# Films with (001) faces: band gap and ionisation energy

All 8 films with (001) faces in the table were run with r2SCAN+D4 in VASP, and the columns give band gap and ionisation energy. Structures came from an earlier relaxation with r2SCAN.

| crystal | crystal structure | film | band gap (eV) | ionisation energy (eV) |
|---|---|---|---|---|
| NaMgSb(001) | P4/nmm | 7.6 Å | 1.770 | 3.3 |
| YbTe(001) | rock salt | 9.3 Å | 2.006 | 4.9 |
| InAs(001) | Pa-3 | 11.1 Å | 0.617 | 5.0 |
| MgH2(001) | rutile | 4.5 Å | 3.675 | 5.3 |
| BaCeO3(001) | Pnma | 12.4 Å | 2.296 | 5.3 |
| NaHS(001) | P2_1/m | 11.6 Å | 3.977 | 5.5 |
| CsI(001) | rock salt | 15.6 Å | 4.493 | 5.7 |
| LiInSi2O6(001) | C2/c | 7.6 Å | 2.148 | 6.3 |

Of all entries, LiInSi2O6(001) shows the highest ionisation energy, 6.3 eV, and NaMgSb(001) the lowest, 3.3 eV. Mostly, the crystals with a larger band gap also show a higher ionisation energy. An exception shows up with MgH2(001), whose band gap of 3.675 eV is larger than that of LiInSi2O6(001) (2.148 eV). Its ionisation energy, 5.3 eV, is nonetheless lower than the 6.3 eV of LiInSi2O6(001).